### Computed gap between filled and empty levels, change in volume per atom and maximum atomic spin moment across a set of bismuth-doped crystals

Listed here are 6 bismuth-doped crystals together with their gap between filled and empty levels, change in volume per atom and maximum atomic spin moment, which were obtained from r2SCAN+D4 calculations in the unnamed plane-wave code.

| crystal | crystal structure | defect | gap between filled and empty levels (eV) | change in volume (%) | max. spin moment of an atom (μB) |
|---|---|---|---|---|---|
| Ga2CuAsSe2 | I-4m2 | Bi-doped, cell of 30 atoms | 0.00 | 2.20 | 0.2 |
| Ga2TeSe2 | I4_1md | Bi-doped, cell of 30 atoms | 0.82 | 0.11 | 0.4 |
| SiS2 | I-42d | Bi-doped, cell of 48 atoms | 0.30 | 2.89 | 0.1 |
| MgSe | zinc blende | Bi-doped, cell of 54 atoms | 0.00 | 1.36 | 0.3 |
| CdCuAgSiTe4 | I-4 | Bi-doped, cell of 40 atoms | 0.04 | 2.47 | 0.1 |
| ZnAg2SiTe4 | I-4 | Bi-doped, cell of 40 atoms | 0.16 | 2.34 | 0.1 |

Within this set, the change in volume per atom does not follow the gap between filled and empty levels in any obvious way.